Calculations with PBE in VASP give the formation energy and volume per atom of 11 crystals that contain silicon, collected in the table below. Mean atomic mass comes straight from the formula rather than from the calculations.

```
crystal      structure  mean atomic mass (u)  formation energy (eV/atom)  volume per atom (Å³)
ZrSi3O8           C2/m                 25.29                      −2.676                   9.2
SnSiO4          I4_1/a                 35.13                      −2.017                  10.1
Ag2Si2O5            P2                 39.10                      −1.825                  15.1
NiPdPt6Si8          Pm                 97.52                      −0.632                  14.9
Sm2Mn2CoSi5       Ibam                 61.00                      −0.584                  15.7
ZrHfTiWSi8          P2                 60.51                      −0.453                  15.1
CoNiPt2Si8         R3m                 61.04                      −0.414                  14.7
NdV6SiGe5         Cmcm                 64.70                      −0.412                  15.7
CoNi3Si8        P4/mmm                 38.31                      −0.405                  13.2
Si3Ge2             R3m                 45.90                       0.022                  21.6
Si3Ge4C           P3m1                 48.35                       0.337                  19.4
```

By and large, the larger the volume per atom, the higher the formation energy. Not every pair fits. With a volume per atom of 15.7 Å³, Sm2Mn2CoSi5 is ahead of CoNi3Si8 at 13.2 Å³, but its formation energy of −0.584 eV/atom is lower than the −0.405 eV/atom of CoNi3Si8. Si3Ge4C tops the list for formation energy with 0.337 eV/atom, while ZrSi3O8 comes last with −2.676 eV/atom. On average, the formation energy comes to −2.173 eV/atom for the 3 crystals that contain oxygen, and to −0.318 eV/atom for the rest.